Table of net spin moment per atom and band gap on the k-point mesh for crystals of four elements

This table gives calculated values of the net spin moment per atom and band gap on the k-point mesh for 6 crystals of four elements, obtained with PBE+U in VASP. A gap below 0.1 eV counts as zero.

| crystal | net moment per atom (μB) | gap on the k-point mesh (eV) |
|---|---|---|
| V4MnNiO12 (C2) | 0.39 | 2.0 |
| SrCa4Fe2O8 (I4/mmm) | 0.00 | 1.8 |
| V2CoCuO7 (C2) | 0.00 | 0.7 |
| CaCrSiO5 (C2/c) | 0.25 | 0.5 |
| YMn2BiO7 (Imma) | 0.55 | 0.4 |
| Eu2Ru3Si3Ge2 (Ibam) | 0.00 | 0.0 |

Here the band gap on the k-point mesh and the net spin moment per atom do not vary together in any recognizable way. Such calculations leave open whether all these crystals can be made. Several of them exist only on paper.